# Table of volume per atom and density for crystals that contain silicon

The table holds calculated volume per atom and density. It covers 8 crystals that contain silicon. The calculations used PET-OMat-S+D3(BJ) in UPET 0.3.1. Mean atomic mass comes from the chemical formula alone, not from the calculations.

| crystal | structure | volume per atom (Å³) | density (g/cm³) | mean atomic mass (u) |
|---|---|---|---|---|
| SiGeO4 | Fmmm | 19.583 | 2.328 | 27.5 |
| SiS2 | P4_2/nmc | 20.377 | 2.505 | 30.7 |
| HfSiCO6 | P1 | 11.954 | 4.856 | 35.0 |
| SiGeSn2 | R3m | 28.026 | 5.009 | 84.5 |
| SiGe3Sn2N8 | Pm | 13.261 | 5.326 | 42.5 |
| SiGe3O8 | P2 | 8.963 | 5.774 | 31.2 |
| SiGe5N8 | R-3m | 9.700 | 6.154 | 35.9 |
| Hf2TiSiO8 | I-4m2 | 11.491 | 6.755 | 46.7 |

As a rule, the volume per atom is smaller where the density is higher. The rule is not strict. An exception: SiGeSn2 has a higher density than SiGeO4 (5.009 g/cm³ against 2.328 g/cm³). Its volume per atom is larger all the same (28.026 Å³ against 19.583 Å³).

SiGeSn2 has the larger volume per atom, yet it is denser than SiGeO4. The reason is atomic mass. The mean atomic mass is 84.5 u for SiGeSn2 and 27.5 u for SiGeO4. Density is mean atomic mass over volume per atom, so the heavier atoms decide it. Hf2TiSiO8 and SiGe3O8 form a further exception. With 6.755 g/cm³, Hf2TiSiO8 has a higher density than SiGe3O8 with 5.774 g/cm³. But the volume per atom of Hf2TiSiO8 is larger: 11.491 Å³ for Hf2TiSiO8, 8.963 Å³ for SiGe3O8. Why is Hf2TiSiO8 denser than SiGe3O8 despite its larger volume per atom? The mean atomic mass of Hf2TiSiO8 is 46.7 u. For SiGe3O8 it is 31.2 u. Density equals mean atomic mass divided by volume per atom, and the mass difference outweighs the volume difference. The volume per atom ranges from 8.963 Å³ for SiGe3O8 to 28.026 Å³ for SiGeSn2.

Whether each crystal can be made remains open. Some appear only on paper.